### Ionisation energy, electron affinity, surface energy and mean nearest-neighbour distance for a set of films that contain selenium

Calculated values of ionisation energy, electron affinity, surface energy and mean nearest-neighbour distance are reported here for 17 films that contain selenium. All calculations used PBEsol as implemented in the unnamed plane-wave code.

```
crystal            crystal structure    film  ionisation energy (eV)  electron affinity (eV)  surface energy (J/m²)  mean nearest-neighbour distance (Å)
Zn5Se2S3(100)                     C2   8.6 Å                     5.7                   4.212                    0.9                                2.261
Cu2GeSe2S(100)                Cmc2_1   5.8 Å                     5.1                   4.452                    0.3                                2.269
Zn2BeTeSe2(11-20)               P3m1   4.0 Å                     5.8                   3.087                    0.4                                2.290
MgZn4Se4S(11-20)                 R3m   6.0 Å                     5.8                   3.612                    0.5                                2.371
GaInAg2Se4(100)                  I-4   6.0 Å                     5.5                   4.934                    0.6                                2.419
ZnCdSe2(11-20)                  P3m1   6.2 Å                     5.9                   3.911                    0.3                                2.447
Zn4CdTeSe4(010)                 Imm2   6.2 Å                     5.0                   3.864                    0.4                                2.453
ZnHgSe2(100)                  Pna2_1  14.3 Å                     5.5                   4.769                    0.2                                2.460
SrAlGaSe4(101)                P4/nbm  12.0 Å                     5.8                   3.924                    0.6                                2.466
ZnInAsSe(11-20)                  R3m  12.5 Å                     5.2                   4.210                    0.4                                2.471
ThSeO(100)                    P4/nmm   6.0 Å                     4.7                   2.824                    1.2                                2.500
Hg3SeS2(010)                      Cm  12.6 Å                     5.4                   5.038                    0.2                                2.512
NaAuSe(11-20)               P6_3/mmc   6.6 Å                     5.1                   3.899                    0.3                                2.607
LiGdSe2(11-20)                  R-3m   6.1 Å                     4.2                   3.913                    0.9                                2.698
Pb2SeS(10-10)                   R-3m   6.1 Å                     4.3                   4.230                    0.5                                2.742
SnPb4Se5(11-20)                 R-3m   8.6 Å                     4.5                   3.755                    0.4                                2.827
Sr5TeSe4(001)                   I4/m  12.6 Å                     4.6                   2.544                    0.4                                3.079
```

The ionisation energy ranges from 4.2 eV for LiGdSe2(11-20) to 5.9 eV for ZnCdSe2(11-20). A larger mean nearest-neighbour distance mostly goes with a lower ionisation energy in this table. Compared with Cu2GeSe2S(100), SrAlGaSe4(101) has a larger mean nearest-neighbour distance (2.466 Å against 2.269 Å) but a higher ionisation energy (5.8 eV against 5.1 eV), contrary to the tendency. A second exception is ZnCdSe2(11-20) against Zn5Se2S3(100): the mean nearest-neighbour distance of ZnCdSe2(11-20) is larger (2.447 Å against 2.261 Å), yet its ionisation energy is higher (5.9 eV against 5.7 eV). Averaged over the 7 entries that contain zinc, the ionisation energy is 5.6 eV, compared with 4.9 eV for the rest.